# Tabulated Young's modulus and bulk modulus for crystals of three elements

Each of the 18 crystals of three elements in the table has been treated with PBE in GPAW 26.7.0, and the Young's modulus and bulk modulus given there are the results of these calculations.

```
crystal               Young's modulus (GPa)  bulk modulus (GPa)
WMoSi4 (P4/nmm)                       425.9               211.6
AlBN2 (P3m1)                          337.4               242.8
Ta2VSi6 (C222)                        333.1               180.0
TaNbP2 (Pc)                           292.3               197.5
TaVP2 (Imm2)                          280.3               188.2
Mg3ZnO4 (Cmmm)                        245.1               155.6
Ru2SiGe (P2_1)                        232.9               188.8
Ba2Ta2O7 (Fd-3m)                      219.4               151.7
GaB2P3 (P3m1)                         201.9               115.5
Al3AsP2 (Cmc2_1)                      108.7                77.4
Mg6SiGe2 (Immm)                       102.6                52.3
Mg4SiGe (P4/mmm)                       99.5                52.4
AlInP2 (P-4m2)                         97.5                71.4
SiGeSn2 (Pmm2)                         76.4                49.9
CdZnS2 (P-4m2)                         63.5                61.6
LiAgS (half-Heusler)                   51.2                52.8
Li4BrCl3 (Pm-3m)                       48.3                31.4
K6BrCl5 (P2/m)                         23.1                16.5
```

At the upper end of the bulk modulus values stands AlBN2 with 242.8 GPa. The lower end is held by K6BrCl5, with 16.5 GPa. Where the Young's modulus is higher, the bulk modulus is usually higher too. Counter to this trend, the Young's modulus of Mg6SiGe2 (102.6 GPa) is higher than that of CdZnS2 (63.5 GPa), and yet the bulk modulus of Mg6SiGe2 (52.3 GPa) is lower than that of CdZnS2 (61.6 GPa). Averaged over the 4 crystals that contain tantalum, the bulk modulus is 179.3 GPa, whereas the others average 98.6 GPa.